The table lists the volume per atom and bulk modulus of 16 crystals that contain silver. All values were calculated with LDA in VASP.

```
crystal             volume per atom (Å³)  bulk modulus (GPa)
AgAuS (Cmcm)                        18.9                50.5
AgSn2 (fluorite)                    24.1                73.6
Ag3Au (Cu3Au type)                  16.2               152.4
InAgSe2 (P-4m2)                     26.4                60.9
Li2AgPd (Heusler)                   12.9                79.2
CoAg (WC type)                      13.3               177.2
AgBr (zinc blende)                  27.5                45.0
LiAg7 (Fm-3m)                       15.8               119.0
Ag3Sn (Cu3Au type)                  17.6               115.7
ZnAg (CsCl type)                    14.6               132.7
Ni2AgSn (Heusler)                   13.7               175.2
Ag2Se (Cmcm)                        20.8                36.1
Mg2AgRh (Heusler)                   15.3               110.2
CaAgAs (P6_3/mmc)                   20.8                68.0
Ag2Se (Cmce)                        18.9                82.3
AgAuPd2 (Heusler)                   15.3               189.2
```

- Crystals with a higher bulk modulus mostly have a smaller volume per atom. There are exceptions.
- Compare Ag3Au and Li2AgPd. Ag3Au has the higher bulk modulus, 152.4 GPa against 79.2 GPa. But its volume per atom is larger, 16.2 Å³ against 12.9 Å³.
- Of the crystals listed, 3 contain selenium. On average their bulk modulus is 59.8 GPa. The other crystals average 114.5 GPa.